The minimum direct gaps given here for 13 crystals of space group P3m1 are computed values. They come from optB86b-vdW calculations carried out with VASP 6.6.1. All calculations start from structures that r2SCAN had already relaxed. The mean atomic mass is derived from the formula of each crystal. It is not an output of the calculations.

```
crystal,minimum direct gap (eV),mean atomic mass (u)
LaScO3,3.7,46
Al5GaN6,3.3,24
ScGaN2,2.2,36
Al5GaP6,2.2,33
Al5GaAs6,1.3,55
MgZn2O3,1.3,34
Ga3AsP2,1.2,58
CaGaGeH,0.9,46
ZnCdTe2,0.6,108
Al5GaSb6,0.6,78
Al6Sb2AsP3,0.6,48
Cd2SeS,0.6,84
Sn3TeSeS,0.3,99
```

The minimum direct gap generally decreases with increasing mean atomic mass. This holds for most, though not necessarily all, of the crystals. LaScO3 and Al5GaP6 run against this trend. LaScO3 has the higher mean atomic mass (46 u against 33 u). Yet its minimum direct gap is larger, at 3.7 eV against 2.2 eV. Of all crystals listed, LaScO3 has the largest minimum direct gap (3.7 eV). Sn3TeSeS has the smallest minimum direct gap (0.3 eV).